**Computed maximum atomic spin moment, lattice parameter a and formation energy, crystals of space group Aea2**

For 8 crystals of space group Aea2, maximum atomic spin moment, lattice parameter a and formation energy were calculated with PBE+U, using VASP. The results are collected below. The mean atomic masses were not computed but derived from the formulas.

| crystal | mean atomic mass (u) | max. spin moment of an atom (μB) | a (Å) | formation energy (eV/atom) |
|---|---|---|---|---|
| Li5CoO4 | 15.8 | 3.0 | 4.708 | -1.953 |
| Li4FeAgO4 | 25.5 | 4.2 | 4.919 | -1.715 |
| Sr3VCoO7 | 40.4 | 2.9 | 5.452 | -2.643 |
| SrV2Sb2O9 | 41.2 | 0.0 | 5.878 | -2.309 |
| FeCu5O4 | 43.8 | 4.1 | 4.695 | -0.710 |
| SrTa2Cr2O9 | 49.8 | 3.0 | 5.563 | -2.939 |
| Sr3TaMnO7 | 50.9 | 3.9 | 5.633 | -3.098 |
| Ba2Tl2NiO6 | 76.2 | 1.7 | 5.726 | -1.799 |

The lattice parameter a ranges from 4.695 Å for FeCu5O4 to 5.878 Å for SrV2Sb2O9. A larger lattice parameter a tends to come with a smaller maximum atomic spin moment. Compare Sr3TaMnO7 and Sr3VCoO7. With 5.633 Å, the lattice parameter a of Sr3TaMnO7 is larger than the 5.452 Å of Sr3VCoO7, yet its maximum atomic spin moment, 3.9 μB, is larger than 2.9 μB.